The transverse speed of sound, lattice thermal conductivity at 300 K and longitudinal speed of sound of crystals that contain indium

For 8 crystals that contain indium we have calculated the transverse speed of sound, lattice thermal conductivity at 300 K and longitudinal speed of sound with PET-OMAD-S, using UPET, and the results are collected in the following table.

```
crystal             transverse speed of sound (km/s)  lattice thermal conductivity at 300 K (W/(m K))  longitudinal speed of sound (km/s)
In2AsP (P-4m2)                                 2.329                                             36.3                               4.311
Mg2GaIn3O8 (R-3m)                              3.158                                             15.4                               6.204
AlIn3P4 (P3m1)                                 2.735                                             29.7                               5.114
ScAl2InN4 (P2/m)                               5.015                                             13.2                               8.534
ScAlIn2N4 (P2/m)                               4.029                                              4.9                               7.217
InCuSe2 (I-42d)                                1.857                                              5.6                               3.871
In5SbAs4 (Imm2)                                2.043                                              9.4                               3.799
InSb (zinc blende)                             2.031                                             13.9                               3.751
```

Of all the crystals in the table, ScAl2InN4 has the highest transverse speed of sound, 5.015 km/s, and InCuSe2 the lowest, 1.857 km/s. A higher transverse speed of sound mostly goes together with a higher longitudinal speed of sound in this table, although some crystals depart from this. The tendency does not hold for In5SbAs4 and InCuSe2. Here the crystal with the higher transverse speed of sound, In5SbAs4 (2.043 km/s against 1.857 km/s), has the lower longitudinal speed of sound: 3.799 km/s against 3.871 km/s. Among the 3 crystals that contain aluminium, the mean transverse speed of sound is 3.926 km/s. The remaining crystals have a mean of 2.284 km/s.